The table collects PET-OMat-S results from UPET for the lattice parameter a and Young's modulus of 14 crystals with the antifluorite structure.

| crystal | a (Å) | Young's modulus (GPa) |
|---|---|---|
| Hg2Pt | 6.526 | 43.17 |
| Cs2S | 8.231 | 15.35 |
| Al2Ru | 5.861 | 95.69 |
| Mg2Pb | 6.912 | 50.71 |
| Co2P | 5.155 | 287.99 |
| Mg2Pt | 6.283 | 54.12 |
| Ca2Ge | 7.210 | 54.10 |
| Cd2Pt | 6.465 | 32.49 |
| In2Ni | 6.233 | 79.79 |
| K2S | 7.470 | 22.57 |
| Mg2Ge | 6.411 | 89.47 |
| Mg2Si | 6.366 | 110.00 |
| Ga2Au | 6.197 | 51.14 |
| In2Cu | 6.370 | 58.26 |

- In most cases, the crystal with the higher Young's modulus has the smaller lattice parameter a.
- Compared with Ga2Au, Mg2Ge has a higher Young's modulus (89.47 GPa against 51.14 GPa) but a larger lattice parameter a (6.411 Å against 6.197 Å), contrary to the trend.
- Co2P has the highest Young's modulus in the table (287.99 GPa), and Cs2S has the lowest Young's modulus (15.35 GPa).